Results for boron-doped crystals: gap between filled and empty levels and maximum atomic spin moment

The table lists 6 boron-doped crystals with their gap between filled and empty levels and maximum atomic spin moment, all calculated with LDA in CP2K. These values rest on structures relaxed earlier with PBEsol.

| crystal | crystal structure | defect | gap between filled and empty levels (eV) | max. spin moment of an atom (μB) |
|---|---|---|---|---|
| GeC3O8 | C2 | B-doped, cell of 24 atoms | 0.0 | 0.15 |
| Sc2Ge2O7 | C2/m | B-doped, cell of 33 atoms | 0.4 | 0.51 |
| Ge3N4 | I-43d | B-doped, cell of 28 atoms | 0.0 | 0.11 |
| ZrSiO4 | F-43m | B-doped, cell of 24 atoms | 0.0 | 0.22 |
| CsCSN | Pnma | B-doped, cell of 32 atoms | 0.1 | 0.57 |
| LaCO | C2/m | B-doped, cell of 24 atoms | 0.4 | 0.51 |

The maximum atomic spin moment is largest for B-doped CsCSN (0.57 μB) and smallest for B-doped Ge3N4 (0.11 μB). Sorting by maximum atomic spin moment roughly sorts by gap between filled and empty levels as well, in the same direction. One case against the tendency: B-doped CsCSN has a maximum atomic spin moment of 0.57 μB and B-doped Sc2Ge2O7 one of 0.51 μB, but the gap between filled and empty levels of B-doped CsCSN (0.1 eV) is smaller than that of B-doped Sc2Ge2O7 (0.4 eV).